### Calculated effective electron mass and minimum direct gap of crystals of space group R32

Calculations with SCAN in VASP supply the effective electron mass and minimum direct gap of 8 crystals of space group R32, and these values make up the table below. All structures entered the calculations in the form obtained from an earlier relaxation with PBE. The mean atomic mass is given for reference. It is determined by the formula rather than by the calculations.

| crystal | mean atomic mass (u) | electron mass (mₑ) | minimum direct gap (eV) |
|---|---|---|---|
| LuYAl2O6 | 41.4 | 1.13 | 5.93 |
| LaYAl2O6 | 37.8 | 1.24 | 5.18 |
| LuYO3 | 62.4 | 0.44 | 4.76 |
| YScAl2O6 | 28.4 | 3.11 | 4.51 |
| LaYGa2O6 | 46.3 | 0.49 | 4.14 |
| ScInO3 | 41.6 | 0.36 | 3.49 |
| AlInO3 | 38.0 | 0.27 | 3.16 |
| ZnSnO3 | 46.4 | 0.20 | 1.59 |

Of the crystals in the table, LuYAl2O6 has the largest minimum direct gap, at 5.93 eV, and ZnSnO3 the smallest, at 1.59 eV. A general tendency may be observed here: the larger the minimum direct gap, the larger, as a rule, the effective electron mass. Consider, as a counterexample, LuYAl2O6 and YScAl2O6. The minimum direct gap is 5.93 eV for LuYAl2O6 and 4.51 eV for YScAl2O6, whereas the effective electron mass is 1.13 mₑ and 3.11 mₑ, so the effective electron mass of LuYAl2O6 is smaller despite its larger minimum direct gap. The mean minimum direct gap is 4.90 eV among the 5 crystals that contain yttrium and 2.75 eV among the rest.